All values in the table come from AM05 calculations in SIESTA 5.4.2, and they cover the minimum direct gap, density and maximum zone-centre phonon frequency without LO shift of 8 crystals that contain calcium.

| crystal | structure | minimum direct gap (eV) | density (g/cm³) | max. phonon at Γ, no LO shift (cm⁻¹) |
|---|---|---|---|---|
| CaClF | P4/nmm | 5.768 | 3.06 | 337 |
| Ca3ZnF8 | Cmmm | 5.500 | 3.66 | 400 |
| CaBr2 | rutile | 4.359 | 3.26 | 202 |
| CaHfO3 | cubic perovskite | 3.911 | 6.54 | 628 |
| RbCaIBr2 | Pmma | 3.779 | 3.53 | 213 |
| KCaIBr2 | Pmma | 3.655 | 3.16 | 216 |
| KCaZrTaO6 | F-43m | 2.612 | 5.61 | 905 |
| CaSn2PbO6 | P4/mmm | 0.974 | 7.10 | 800 |

- On the whole, the density rises with the maximum zone-centre phonon frequency without LO shift in this table.
- Against this, CaClF has a higher maximum zone-centre phonon frequency without LO shift than CaBr2 (337 cm⁻¹ against 202 cm⁻¹), while its density is lower: 3.06 g/cm³ against 3.26 g/cm³.
- A mean density of 6.42 g/cm³ holds for the 3 crystals that contain oxygen, compared with 3.33 g/cm³ for the others.
- In terms of density, the range runs from 3.06 g/cm³ for CaClF up to 7.10 g/cm³ for CaSn2PbO6.